# Calculated lattice parameter a and density of crystals of space group P4mm that contain germanium

This section treats 10 crystals of space group P4mm that contain germanium. The table gives their lattice parameter a and density, each computed with PBE in Quantum ESPRESSO 7.5. With PBE, calculated volumes tend to come out slightly too large, and the densities correspondingly slightly too low.

| crystal | a (Å) | density (g/cm³) |
|---|---|---|
| Li2Be2GeS | 3.71 | 2.7 |
| TiGeO3 | 3.75 | 4.2 |
| Sc2V2SiGe | 3.76 | 4.8 |
| Mn2Al2GaGe | 3.86 | 5.7 |
| Zn2GeSbP | 3.97 | 5.3 |
| ZrGeO3 | 4.03 | 4.9 |
| SrCaAl7Ge | 4.42 | 3.0 |
| KSrAl7Ge | 4.47 | 2.9 |
| CsSrAl7Ge | 4.55 | 3.4 |
| BaSrAl7Ge | 4.56 | 3.5 |

Among these crystals, BaSrAl7Ge has the largest lattice parameter a, 4.56 Å, and Li2Be2GeS the smallest, 3.71 Å. We find no clear connection between the lattice parameter a and the density of these crystals. The 4 crystals that contain strontium have a mean lattice parameter a of 4.50 Å, the others one of 3.85 Å.